**Volume per atom and bulk modulus in a set of crystals of four elements**

Calculations with LDA, performed in CP2K 2026.2, provide the volume per atom and bulk modulus of the 7 crystals of four elements tabulated below.

| crystal | structure | volume per atom (Å³) | bulk modulus (GPa) |
|---|---|---|---|
| AlInCdO4 | R3m | 12.00 | 171 |
| GaB3Sb2P2 | Cmm2 | 16.28 | 112 |
| Ga2CuPS2 | I-4m2 | 18.51 | 93 |
| Zn2GePbP4 | I-4 | 20.82 | 79 |
| AlGa2SbP2 | Imm2 | 22.32 | 76 |
| Cd2Hg2SeS3 | P3m1 | 25.40 | 62 |
| AlInBSb3 | Cc | 25.80 | 62 |

The crystals AlInBSb3 and AlInCdO4 mark the two ends of the range in volume per atom, with 25.80 Å³ and 12.00 Å³, respectively. The volume per atom and the bulk modulus show a broad tendency to run in opposite directions. Crystals with a larger volume per atom mostly have a lower bulk modulus.

The densities here are likely slightly high, since LDA usually gives volumes a little smaller than measured.